## Crystals of space group P-3m1: band gaps

For 14 crystals of space group P-3m1, the band gaps below were calculated with LDA in Elk. Crystal structures come from a prior relaxation with PBEsol. Unlike the other columns, the mean atomic mass follows directly from the formula.

```
crystal   band gap (eV)  mean atomic mass (u)
Sc2O3              3.37                  27.6
Sc2InN3            0.93                  41.1
Y2O3               4.09                  45.2
Zr2SN2             0.51                  48.5
La2O3              3.74                  65.2
CaCd2P2            0.77                  65.4
Pr2SO2             0.00                  69.2
ZrTa2C3            0.00                  81.5
Y2Se3              0.98                  82.9
Hf2TaC3            0.00                  95.7
CdPb2S3            0.59                 103.8
SnPb2S3            0.00                 104.9
Ta2Nb3Mo           0.00                 122.8
CuAuSn2            0.00                 124.5
```

The band gap shows no steady direction in the series Sc2O3 3.37 eV, Y2O3 4.09 eV, La2O3 3.74 eV, where one element moves down a group. As a rule, a higher mean atomic mass goes with a smaller band gap in this table. One exception: Y2Se3 has a higher mean atomic mass than Zr2SN2 (82.9 u against 48.5 u), while its band gap is larger (0.98 eV against 0.51 eV). Band gaps calculated with LDA are usually smaller than measured ones.